The table below lists the surface energy, mean nearest-neighbour distance and band gap of 9 films with (001) faces, all calculated at the r2SCAN level with VASP.

| crystal | crystal structure | film | surface energy (J/m²) | mean nearest-neighbour distance (Å) | band gap (eV) |
|---|---|---|---|---|---|
| AlSiP3(001) | Pnma | 6.1 Å | 0.486 | 2.26 | 1.4 |
| Yb(001) | fcc | 21.5 Å | 0.498 | 3.80 | 0.0 |
| Sn(001) | I4_1/amd | 4.0 Å | 0.525 | 2.96 | 0.0 |
| PtSn4(001) | Ccce | 12.8 Å | 0.628 | 2.71 | 0.0 |
| TiO2(001) | C2/m | 12.5 Å | 0.630 | 1.86 | 2.9 |
| HfSnO4(001) | P2_1/m | 13.6 Å | 1.364 | 2.05 | 2.8 |
| Cu6Ag(001) | C2/m | 11.5 Å | 1.892 | 2.50 | 0.0 |
| W2MoSi6(001) | C222 | 19.8 Å | 2.091 | 2.52 | 0.0 |
| TaNb2Al9(001) | Immm | 5.7 Å | 2.154 | 2.70 | 0.0 |

The surface energy does not appear to follow the mean nearest-neighbour distance in any consistent way here. Consider PtSn4(001) and TaNb2Al9(001). Their mean nearest-neighbour distances are nearly equal, 2.71 Å against 2.70 Å, whereas their surface energies, 0.628 J/m² against 2.154 J/m², are not. At 2.154 J/m², the surface energy of TaNb2Al9(001) is the highest in the table, whereas that of AlSiP3(001), at 0.486 J/m², is the lowest.